## Computed substitution energy, change in volume per atom, density of states near the Fermi level and distance to the site's neighbours for boron-doped crystals

The table lists the substitution energy, change in volume per atom, density of states near the Fermi level and distance to the site's neighbours of 8 boron-doped crystals, calculated with PBEsol in the unnamed plane-wave code.

| crystal | crystal structure | defect | substitution energy (eV) | change in volume (%) | DOS within 0.4 eV of the Fermi level (states/eV per atom) | mean distance to neighbours (Å) |
|---|---|---|---|---|---|---|
| Si4GeC3 | Pm | B-doped, cell of 32 atoms | 1.196 | -2.30 | 0.091 | 1.82 |
| Si3GeC | Cm | B-doped, cell of 30 atoms | -0.737 | 0.59 | 0.093 | 2.06 |
| Ti4C3N | R-3m | B-doped, cell of 32 atoms | 2.924 | 1.02 | 0.188 | 2.17 |
| Zr2CN | Pmmm | B-doped, +3% biaxial strain in the (100) plane, cell of 32 atoms | 2.644 | 0.60 | 0.234 | 2.36 |
| Hf3CN2 | Immm | B-doped, cell of 30 atoms | 0.769 | 0.72 | 0.237 | 2.28 |
| Ti2CN | R-3m | B-doped, cell of 28 atoms | 2.904 | 1.20 | 0.283 | 2.17 |
| NbO | Pm-3m | B-doped, cell of 24 atoms | 6.030 | 1.73 | 0.337 | 2.12 |
| Cr23C6 | Fm-3m | B-doped, cell of 29 atoms | -0.132 | 0.72 | 0.838 | 2.12 |

Where the substitution energy is higher, the change in volume per atom is mostly larger too. A counterexample is B-doped Si4GeC3, whose substitution energy of 1.196 eV is higher than the -0.132 eV of B-doped Cr23C6, while its change in volume per atom, -2.30 %, is smaller than the 0.72 % found for B-doped Cr23C6. The substitution energy ranges from -0.737 eV for B-doped Si3GeC to 6.030 eV for B-doped NbO. The defects carry no charge, and their energies assume exchange of atoms with the pure elements.